For 10 crystals of space group Pm we compute the maximum zone-centre phonon frequency without LO shift, formation energy and Young's modulus with PET-OMat-S in UPET. The table gives the values.

```
crystal,"max. phonon at Γ, no LO shift (cm⁻¹)",formation energy (eV/atom),Young's modulus (GPa)
Si5Sn2C,668.00,0.3168,108.7
In3BAs4,556.01,0.0133,69.4
CuAg4PdSn2,160.24,-0.0808,56.4
Zr3TiZnAl3,305.87,-0.3736,122.7
Co4Ni4Si3Ge,391.63,-0.4218,212.1
Ti3PtSi3Ge,374.00,-0.4679,131.9
Ni5Pd2PtSi8,427.03,-0.4865,156.4
ZrTi2NbSi4,430.37,-0.7595,241.8
YAl2InN4,738.24,-1.0090,167.4
ZnAl6SiN8,851.24,-1.2945,296.9
```

The formation energy and the Young's modulus tend to run in opposite directions: where the formation energy is higher, the Young's modulus is usually lower. A comparison of Si5Sn2C and CuAg4PdSn2 runs against this tendency. Si5Sn2C has the higher formation energy of the two (0.3168 eV/atom against −0.0808 eV/atom), while its Young's modulus (108.7 GPa) is higher than that of CuAg4PdSn2 (56.4 GPa).